## Maximum atomic spin moment and maximum gap near the Fermi level for a set of point defects in crystals that contain oxygen

I ran r2SCAN calculations in the unnamed code for 12 point defects in crystals that contain oxygen. The table gives the resulting maximum atomic spin moment and maximum gap near the Fermi level for each of them. For the structures themselves I relied on a prior relaxation with PBE.

| crystal | crystal structure | defect | max. spin moment of an atom (μB) | max. gap near the Fermi level (eV) |
|---|---|---|---|---|
| SrMn2O4 | I4_1/a | Sr vacancy, cell of 27 atoms | 3.1 | 1.0 |
| Y2O3 | C2/m | Y vacancy (site 2 of 3), cell of 29 atoms | 0.7 | 3.8 |
| ZrTiPb2O6 | P4mm | N-doped, cell of 40 atoms | 0.5 | 1.5 |
| V2ZnO6 | C2 | Zn-on-V antisite, cell of 36 atoms | 0.8 | 1.2 |
| MgHfSi2O7 | C2 | B-doped, cell of 33 atoms | 0.4 | 4.5 |
| ScGaO3 | Cm | Cu interstitial, cell of 31 atoms | 0.2 | 1.1 |
| Si3GeO8 | P2/m | N-doped, cell of 48 atoms | 0.6 | 2.5 |
| YTaO4 | P2/c | 12.5% N | 0.6 | 2.3 |
| Al2P3H3O9 | P6_3/m | N-doped, cell of 34 atoms | 0.5 | 4.2 |
| SiO2 | Imma | Si vacancy, cell of 35 atoms | 0.7 | 3.8 |
| GeSnO4 | P2_1/c | Ge vacancy, cell of 35 atoms | 0.6 | 1.3 |
| Si2GeO6 | C2 | Ge vacancy, cell of 35 atoms | 0.7 | 3.1 |

I find no clear connection between maximum gap near the Fermi level and maximum atomic spin moment among these crystals. Of all entries, B-doped MgHfSi2O7 has the largest maximum gap near the Fermi level, at 4.5 eV, and the Sr vacancy in SrMn2O4 the smallest, at 1.0 eV.